### Results for crystals of space group R3m: transverse speed of sound, formation energy, elastic constant C44 and density

The following table holds the transverse speed of sound, formation energy, elastic constant C44 and density of 14 crystals of space group R3m. All values come from calculations with SevenNet-0 in SevenNet 0.13.0.

```
crystal      transverse speed of sound (km/s)  formation energy (eV/atom)  C44 (GPa)  density (g/cm³)
HfTa2Nb2C5                                3.5                      -0.687      179.0            11.29
Co3Ni3Ir                                  2.6                       0.079       61.9            11.02
ZrTaC                                     2.3                      -0.635       32.3            10.20
Hf2Ti2VN5                                 3.0                      -1.588      105.2             9.19
HfTiC                                     2.2                      -0.675       21.3             8.67
InAuTeSe                                  1.0                      -0.284        3.3             6.85
Cd3PbTe4                                  1.2                      -0.445        5.5             5.64
Sc2Al3In2N7                               3.8                      -0.903       95.3             5.57
Cd3PbSe4                                  1.3                      -0.580        5.7             5.57
Mg2Zn3Cd2O7                               2.5                      -1.644       23.8             5.07
Al2Ga5As6P                                2.5                      -0.408       26.4             4.51
VSn3TeS7                                  1.8                      -0.461       13.9             4.34
CaTiO2F2                                  2.7                      -3.241       80.8             3.79
Al2AsP                                    3.5                      -0.570       31.6             3.00
```

In most cases a higher transverse speed of sound comes with a higher elastic constant C44. Al2AsP departs from this tendency. Its transverse speed of sound is higher than that of CaTiO2F2 (3.5 km/s against 2.7 km/s), but its elastic constant C44 is lower (31.6 GPa against 80.8 GPa).